## Data set: band gaps of crystals that contain oxygen

We calculate the band gaps of 12 crystals that contain oxygen with RPBE+D3, running GPAW 26.7.0, and collect the results in this table. A prior relaxation with PBEsol provides the crystal structures for these calculations. We derive the mean atomic mass from the chemical formula, not from the calculations.

| crystal | structure | mean atomic mass (u) | band gap (eV) |
|---|---|---|---|
| BeO | P4_2/mnm | 12.51 | 7.359 |
| SiO2 | I-42d | 20.03 | 6.756 |
| GeCO4 | P2_1 | 24.77 | 3.702 |
| Si2SnO6 | C222 | 30.10 | 3.471 |
| AlGa3O6 | Cm | 33.21 | 2.696 |
| SnC2O6 | C222 | 26.53 | 2.468 |
| Ba3SO2 | I4/mmm | 79.34 | 1.932 |
| Ba3SeO2 | I4/mmm | 87.16 | 1.797 |
| Ba3TeO2 | I4/mmm | 95.26 | 1.444 |
| IClO | R-3 | 59.45 | 1.099 |
| CdCu2SnO4 | P-3m1 | 52.78 | 0.000 |
| InCuTeO | Pmm2 | 80.49 | 0.000 |

In most cases, a crystal whose mean atomic mass is higher has a smaller band gap. Ba3SeO2 breaks the pattern relative to CdCu2SnO4. Its mean atomic mass is higher (87.16 u against 52.78 u), while its band gap is larger (1.797 eV against 0.000 eV).

Band gaps calculated with RPBE+D3 usually come out smaller than measured ones.